**Elastic constant C12, formation energy and mean nearest-neighbour distance across crystals of space group P3m1**

Calculated elastic constant C12, formation energy and mean nearest-neighbour distance for 16 crystals of space group P3m1. Method: PET-OMAD-S+D3(BJ). Code: UPET.

```
crystal	C12 (GPa)	formation energy (eV/atom)	mean nearest-neighbour distance (Å)
Si5PbC6	111.4	0.1286	1.90
GaInAsN	72.5	-0.0420	2.17
Hf2Si3C5	99.0	-0.0997	1.94
Si5GeC6	116.8	-0.1955	1.88
AlGaIn4P6	57.0	-0.2199	2.43
Bi2TeSe	29.8	-0.2534	2.98
Al3SbP2	54.1	-0.2918	2.39
AlGaIn4N6	112.5	-0.3386	2.02
MgZn5Te3Se3	48.5	-0.4842	2.49
AlGaPN	79.7	-0.5542	2.04
MgCdHgS3	54.0	-0.7948	2.46
MgZnHgS3	53.2	-0.8423	2.37
MgZnSe2	46.7	-0.8676	2.45
Mg2ZnCdS4	54.4	-1.1172	2.39
Y2Al3GaN6	148.0	-1.2718	2.13
Sc2Al3GaN6	125.0	-1.4852	2.08
```

For elastic constant C12, Y2Al3GaN6 is at the top with 148.0 GPa and Bi2TeSe at the bottom with 29.8 GPa. Crystals with a higher elastic constant C12 mostly have a smaller mean nearest-neighbour distance. Not without exceptions.

Not all pairs follow. For Y2Al3GaN6, elastic constant C12 is 148.0 GPa and mean nearest-neighbour distance is 2.13 Å. For Si5PbC6, elastic constant C12 is 111.4 GPa and mean nearest-neighbour distance is 1.90 Å. So the higher elastic constant C12 comes with the larger mean nearest-neighbour distance here. Another exception: AlGaIn4P6 against MgZnHgS3. The elastic constant C12 of AlGaIn4P6 is higher, 57.0 GPa against 53.2 GPa. Its mean nearest-neighbour distance is still larger, 2.43 Å against 2.37 Å. 3 crystals contain selenium. Their mean elastic constant C12 is 41.7 GPa. The others average 87.5 GPa.